For 9 sheets that contain zinc, the mean nearest-neighbour distance and band gap were calculated with PBE. The calculations were done in VASP. The table shows the results.

```json
[
  {"crystal": "ZnSn3O4", "mean nearest-neighbour distance (Å)": 2.11, "band gap (eV)": 2.505},
  {"crystal": "TiZnCl2O2", "mean nearest-neighbour distance (Å)": 2.11, "band gap (eV)": 2.171},
  {"crystal": "MnZnCl4", "mean nearest-neighbour distance (Å)": 2.51, "band gap (eV)": 1.890},
  {"crystal": "ZnAl2P2I2", "mean nearest-neighbour distance (Å)": 2.42, "band gap (eV)": 1.764},
  {"crystal": "ZnIn2S4", "mean nearest-neighbour distance (Å)": 2.44, "band gap (eV)": 0.000},
  {"crystal": "Ta4ZnNiSe10", "mean nearest-neighbour distance (Å)": 2.46, "band gap (eV)": 0.000},
  {"crystal": "Ta2ZnSe5", "mean nearest-neighbour distance (Å)": 2.50, "band gap (eV)": 0.000},
  {"crystal": "ZnBeSi2C2S2", "mean nearest-neighbour distance (Å)": 1.92, "band gap (eV)": 0.000},
  {"crystal": "MnZnPCl", "mean nearest-neighbour distance (Å)": 2.38, "band gap (eV)": 0.000}
]
```

The band gap does not show a clear connection to the mean nearest-neighbour distance here.